The table below lists the band gap, ionisation energy and electron affinity of 10 films with (10-10) faces, which I calculated with HSE06@PBE in GPAW. The crystal structures had been relaxed with LDA before these calculations.

| crystal | crystal structure | film | band gap (eV) | ionisation energy (eV) | electron affinity (eV) |
|---|---|---|---|---|---|
| CdO(10-10) | – | 12 Å, Cd at the surface | 1.05 | 6.640 | 5.591 |
| GaInO3(10-10) | P6_3/mmc | 11.4 Å | 2.77 | 7.197 | 4.428 |
| Al2GaInO6(10-10) | P-3m1 | 8.2 Å | 3.41 | 7.223 | 3.818 |
| InP(10-10) | wurtzite | 14.2 Å | 1.73 | 5.489 | 3.757 |
| B6AsP2N3(10-10) | P31m | 13.0 Å | 0.68 | 4.304 | 3.624 |
| Al4As3P(10-10) | – | 14 Å, P at the surface | 2.26 | 5.875 | 3.614 |
| CdTe(10-10) | wurtzite | 7.9 Å | 2.15 | 5.616 | 3.468 |
| GaAs(10-10) | wurtzite | 3.4 Å | 2.53 | 5.661 | 3.134 |
| AlN(10-10) | wurtzite | 5.4 Å | 3.82 | 6.542 | 2.723 |
| MgS(10-10) | P6_3mc | 6.9 Å | 4.19 | 6.912 | 2.718 |

Crystals with a larger band gap tend to have a higher ionisation energy as well, although the trend is not without exceptions. This does not hold for GaAs(10-10) and CdO(10-10). Although the band gap of GaAs(10-10) is larger (2.53 eV compared with 1.05 eV), its ionisation energy of 5.661 eV is lower than the 6.640 eV of CdO(10-10). Separating the 3 crystals that contain phosphorus from the rest gives mean band gaps of 1.56 eV and 2.85 eV, respectively.